Here we compare band gap, effective electron mass and effective hole mass for 8 crystals that contain nitrogen. The values come from calculations with TASK, run in VASP 6.6.1. Structure relaxation was done separately, with r2SCAN. Mean atomic mass needs no calculation. The formula alone gives it.

```
crystal,band gap (eV),electron mass (mₑ),mean atomic mass (u),hole mass (mₑ)
In6AsN5 (P31m),0.34,0.04,69,0.132
Al5As2PN2 (R3m),0.39,0.23,34,0.343
MgWN2 (P6_3/mmc),1.26,0.46,59,0.357
TiCdN2 (P3m1),1.31,0.32,47,0.402
TiZnN2 (P3m1),1.61,1.72,35,0.420
ScAl2CNO (R-3m),0.77,0.70,23,0.436
ZnWN2 (P6_3/mmc),0.70,0.47,69,0.607
CaTiN2 (P3m1),2.24,2.14,29,0.708
```

There is a tendency here. Crystals with a larger effective hole mass mostly show a larger effective electron mass too. One exception is ZnWN2 compared with TiZnN2. The effective hole mass of ZnWN2 is larger (0.607 mₑ against 0.420 mₑ). Its effective electron mass, 0.47 mₑ, is still smaller than the 1.72 mₑ of TiZnN2. Effective electron mass spans from 0.04 mₑ for In6AsN5 to 2.14 mₑ for CaTiN2. So CaTiN2 has the largest effective electron mass and In6AsN5 the smallest effective electron mass.